Calculations with PW91 in FLEUR supply the minimum direct gaps of the 15 crystals of three elements gathered in the following table. All structures had first been relaxed with PBE. The mean atomic mass in the table is not a result of the calculations but follows from the formula.

| crystal | minimum direct gap (eV) | mean atomic mass (u) |
|---|---|---|
| NaAuBr3 (C2/m) | 0.377 | 91.9 |
| LiAg3Cl4 (C2/m) | 1.474 | 59.0 |
| LiAgF2 (Pmn2_1) | 1.667 | 38.2 |
| CsPbBr3 (cubic perovskite) | 1.784 | 116.0 |
| BC2N (P222_1) | 2.163 | 12.2 |
| TiGeO3 (cubic perovskite) | 2.169 | 33.7 |
| Ba2I2O (Cmmm) | 2.698 | 108.9 |
| YAlO3 (P3m1) | 2.938 | 32.8 |
| BaTiO3 (R3m) | 3.047 | 46.6 |
| HfSO (P2_13) | 3.549 | 75.5 |
| ZrHf2O6 (P-3m1) | 3.642 | 60.5 |
| SrHfO3 (I4/mcm) | 4.149 | 62.8 |
| LuYO3 (P3m1) | 4.203 | 62.4 |
| LaLuO3 (P3m1) | 4.380 | 72.4 |
| Si2N2O (Imm2) | 4.726 | 20.0 |

In this table the mean atomic mass and the minimum direct gap show no clear relation. On average, the minimum direct gap is 3.550 eV for the 10 crystals that contain oxygen, against 1.493 eV for the rest.